The degree of spin polarisation near the Fermi level, maximum atomic spin moment and density of states near the Fermi level of crystals of two elements compared

The table below lists the degree of spin polarisation near the Fermi level, maximum atomic spin moment and density of states near the Fermi level of 10 crystals of two elements, all calculated with OFR2 in VASP. The calculations were done on structures relaxed beforehand with a separate method, r2SCAN.

| crystal | structure | degree of spin polarisation (%) | max. spin moment of an atom (μB) | DOS within 0.2 eV of the Fermi level (states/eV per atom) |
|---|---|---|---|---|
| CoCu7 | P-6m2 | 35.7 | 1.4 | 0.502 |
| Fe7Co | Fm-3m | 75.0 | 2.7 | 1.118 |
| Ti3Cu4 | I4/mmm | 4.5 | 0.4 | 0.426 |
| Al3Fe4 | I4/mmm | 4.1 | 2.4 | 0.447 |
| Fe7Ru | Fm-3m | 40.5 | 2.8 | 1.369 |
| Fe7Ni | Fm-3m | 74.0 | 2.7 | 1.113 |
| Co5Ni4 | I4/mmm | 69.2 | 1.7 | 1.009 |
| VCu3 | P6_3/mmc | 26.5 | 1.7 | 0.890 |
| MnFe7 | Fm-3m | 67.2 | 3.3 | 0.964 |
| Fe7Cu | Fm-3m | 65.7 | 2.6 | 0.924 |

If we order the crystals by density of states near the Fermi level, the degree of spin polarisation near the Fermi level mostly increases along the list, so a higher density of states near the Fermi level tends to come with a higher degree of spin polarisation near the Fermi level. Fe7Ru and Co5Ni4 go against this tendency. Fe7Ru has the higher density of states near the Fermi level (1.369 states/eV per atom against 1.009 states/eV per atom), yet its degree of spin polarisation near the Fermi level is lower: 40.5 % against 69.2 %. The degree of spin polarisation near the Fermi level ranges from 4.1 % for Al3Fe4 up to 75.0 % for Fe7Co.